For each of 19 point defects in crystals that contain oxygen, the change in volume per atom, distance to the site's neighbours and maximum gap near the Fermi level were calculated using r2SCAN as implemented in VASP, and the results are collected in the following table.

\begin{tabular}{lrrrrr}
\hline
crystal & crystal structure & defect & change in volume (\%) & mean distance to neighbours (Å) & max. gap near the Fermi level (eV) \\
\hline
MgO & rock salt & Be-doped, cell of 54 atoms & -0.484 & 2.10 & 5.58 \\
MnAl2O4 & spinel & Fe-doped, cell of 56 atoms & -0.268 & 1.98 & 1.92 \\
Sr4As2O & I4/mmm & Ge-doped, cell of 35 atoms & 0.445 & 3.40 & 0.67 \\
ThSiO4 & I4\_1/amd & La-doped, cell of 48 atoms & 0.543 & 2.48 & 5.61 \\
AlInO3 & R-3 & N-doped, cell of 40 atoms & 0.614 & 2.03 & 1.52 \\
AlGaO3 & R3c & 12.5\% Si & 0.763 & 1.83 & 4.41 \\
Zr3HfO8 & P-42m & 8.33\% Y & 0.953 & 2.23 & 4.66 \\
InGaZnO4 & R3m & Ca-doped, cell of 28 atoms & 1.123 & 2.33 & 2.08 \\
Na2PHO4 & P2\_1 & N-doped, cell of 32 atoms & 1.195 & 1.60 & 2.98 \\
ZrHfO4 & I4\_1/a & 6.25\% N & 1.390 & 2.13 & 1.92 \\
Mg2Zr3O8 & P6\_3mc & Bi-doped, cell of 26 atoms & 1.597 & 2.23 & 2.66 \\
Ba2TiSnO6 & Amm2 & 8.33\% F & 2.254 & 2.19 & 1.98 \\
CaZn3O4 & Amm2 & 25\% N & 2.843 & 2.08 & 0.41 \\
In2O3 & Pbcn & Cl-doped, cell of 40 atoms & 3.651 & 2.53 & 1.37 \\
Ba3Zr2O7 & I4/mmm & Cl-doped, cell of 24 atoms & 4.016 & 2.70 & 3.78 \\
K2O & antifluorite & F-doped, cell of 24 atoms & 4.028 & 2.91 & 1.85 \\
MgZnO2 & Pm & Sb-doped, cell of 24 atoms & 4.152 & 2.26 & 1.53 \\
SiO2 & P3\_221 & 16.7\% Sb & 6.522 & 1.97 & 2.59 \\
Ta2O5 & Cmmm & 20\% Cl & 20.071 & 2.37 & 2.74 \\
\hline
\end{tabular}

The change in volume per atom and the maximum gap near the Fermi level do not appear to be correlated in any obvious way for these crystals. A mean maximum gap near the Fermi level of 1.34 eV is found for the 3 crystals that contain zinc, and a mean of 2.89 eV for all others.